# Calculated work function, mean nearest-neighbour distance and net spin moment per atom of films that contain oxygen

We calculated the work function, mean nearest-neighbour distance and net spin moment per atom for 7 films that contain oxygen using PBE in Quantum ESPRESSO, and the results are gathered in the table.

```
crystal          crystal structure                    film  work function (eV)  mean nearest-neighbour distance (Å)  net moment per atom (μB)
VMnO4(100)                    Cmmm                   6.4 Å                6.27                               1.8222                      0.67
MnO2(100)                   rutile                   8.9 Å                6.84                               1.8512                      1.00
VO2(100)                    rutile                  11.5 Å                5.82                               1.8563                      0.33
V2SO3(100)                       –   9 Å, S at the surface                5.89                               1.9178                      0.33
TiTaO4(010)                   Cmmm                   6.8 Å                3.95                               1.9552                      0.16
MoO2(100)                 P4_2/mnm                  11.7 Å                4.67                               1.9767                      0.65
Na6Cu2HgO6(110)                  –  7 Å, Cu at the surface                4.25                               2.0748                      0.13
```

The largest net spin moment per atom in the table belongs to MnO2(100), at 1.00 μB. At the other end, Na6Cu2HgO6(110) has the smallest net spin moment per atom, at 0.13 μB. By and large, the net spin moment per atom and the work function rise together here: where the net spin moment per atom is larger, the work function is usually larger too. The trend does not hold for MoO2(100) compared with V2SO3(100). Although MoO2(100) has the larger net spin moment per atom, 0.65 μB against 0.33 μB, its work function of 4.67 eV is smaller than the 5.89 eV of V2SO3(100).